None of the values below were measured. The minimum direct gap and elastic constant C13 of these 20 crystals that contain nitrogen were calculated with GFN1-xTB in tblite.

```
crystal,structure,minimum direct gap (eV),C13 (GPa)
TiSi5N8,R-3m,0.417,136.7
B6AsN5,P-62m,0.670,3.5
GaB4N5,R3m,0.784,123.5
B5P3N2,R3m,0.796,106.9
AlB4N5,R3m,1.082,120.1
B6PN5,P-62m,1.109,3.5
B2PN,P3m1,1.178,80.1
TiSi5N8,I-4,1.368,159.7
ZrSi4GeN8,R3m,1.581,126.8
HfSi4GeN8,R3m,1.843,115.4
ZrSi5N8,I-4,1.895,160.9
Si4GePbN8,R3m,2.056,96.8
B6As5N,P31m,2.061,46.1
HfSi5N8,I-4,2.090,152.8
B3PN2,R32,2.160,10.7
Si4GePbN8,I-4,2.441,118.7
Si5PbN8,I-4,2.596,134.2
Si5SnN8,I-4,2.785,143.5
B2PN,I-42d,2.902,138.8
BN,wurtzite,9.659,76.5
```

In this table, minimum direct gap and elastic constant C13 show no clear relation to each other. BN tops the list for minimum direct gap with 9.659 eV, while TiSi5N8 (R-3m) comes last with 0.417 eV.